**Calculated distance to the site's neighbours and change in volume per atom of point defects in crystals that contain scandium**

Consider the 14 point defects in crystals that contain scandium in the table below, whose distance to the site's neighbours and change in volume per atom have been obtained from SevenNet-l3i5 calculations run in SevenNet.

```
crystal      crystal structure                      defect  mean distance to neighbours (Å)  change in volume (%)
Y2Sc2InN5                  R3m  Hg-doped, cell of 40 atoms                            2.441                 0.439
ScInN2                    P2/m                    16.7% Se                            2.764                18.345
YSc2N3                   P-3m1   O-doped, cell of 36 atoms                            2.342                -0.028
ScInSi2O7                   C2  Sn-doped, cell of 44 atoms                            2.275                 0.709
ScPt3               Cu3Au type                    4.17% Li                            2.821                -0.051
ScZr3N4                  Pm-3m   O-doped, cell of 32 atoms                            2.337                 0.058
Sc3InN4                   Fmmm   O-doped, cell of 32 atoms                            2.334                 0.002
Sc4C3                     R-3m                     8.33% N                            2.397                -1.388
Rb2Sc2Bi2S              I4/mmm  Sb-doped, cell of 35 atoms                            3.101                -0.216
YSc2Al2InN6                 P1                     5.56% C                            2.134                 0.403
ScAlN2                    P3m1   S-doped, cell of 36 atoms                            2.451                 2.881
Sc2ZnGeO6                   R3                     4.17% F                            2.287                 0.058
Sc2SiGeO7                   Cm                     7.14% N                            1.744                 0.833
YSc4N5                  I4/mmm  Cd-doped, cell of 50 atoms                            2.387                -0.694
```

Of all the crystals in the table, Sb-doped Rb2Sc2Bi2S has the largest distance to the site's neighbours, 3.101 Å, and Sc2SiGeO7 with 7.14% N the smallest, 1.744 Å. In this set of crystals, knowing the distance to the site's neighbours tells us little about the change in volume per atom. If we split the table, the 3 crystals that contain oxygen come to a mean distance to the site's neighbours of 2.102 Å, and the remaining ones to 2.501 Å.